## Calculated volume per atom and density of crystals that contain gold

I've put the volume per atom and density of 16 crystals that contain gold into the table below. The figures come from PET-MAD-S 1.6 calculations run in UPET. I worked out the mean atomic mass from each formula, so it isn't a product of the calculations.

```
crystal        structure  volume per atom (Å³)  density (g/cm³)  mean atomic mass (u)
Al2Au       antifluorite                  18.3             7.61                    84
AuPdSn8             P2/c                  24.9             8.36                   125
AuPtGe7Sn             P1                  19.2             8.79                   102
AuHgPbAs2             Cm                  24.8            10.12                   151
TaAuPb2O6          Fm-3m                  13.9            10.61                    89
AlCu2Au            F-43m                  13.7            10.65                    88
LiAu                P2/m                  15.7            10.80                   102
NiAuPdSn            P3m1                  18.2            10.97                   120
Au2SnBi            P-6m2                  24.2            12.35                   180
ZrHfIn3Au3          Fmm2                  19.8            12.63                   151
BeAu           CsCl type                  13.0            13.12                   103
TlAuPd2           P4/mmm                  17.6            14.51                   154
Au2C            P4_2/mnm                  15.3            14.73                   135
InAu4Pd2Bi        P4/mmm                  18.5            14.84                   166
AuPt           CsCl type                  16.6            19.62                   196
AuPt              P4/nmm                  16.5            19.71                   196
```

In most cases a higher mean atomic mass goes with a higher density, although there are exceptions. Take AuHgPbAs2 and BeAu, which do not fit: the mean atomic mass of AuHgPbAs2 is higher (151 u, against 103 u for BeAu), whilst its density is lower (10.12 g/cm³, against 13.12 g/cm³). Although the atoms of AuHgPbAs2 are heavier than those of BeAu, it is still less dense, because its volume per atom is larger: 24.8 Å³ compared with 13.0 Å³.

Calculations of this kind can't tell us whether all of these crystals can actually be made, and some of them exist only on paper.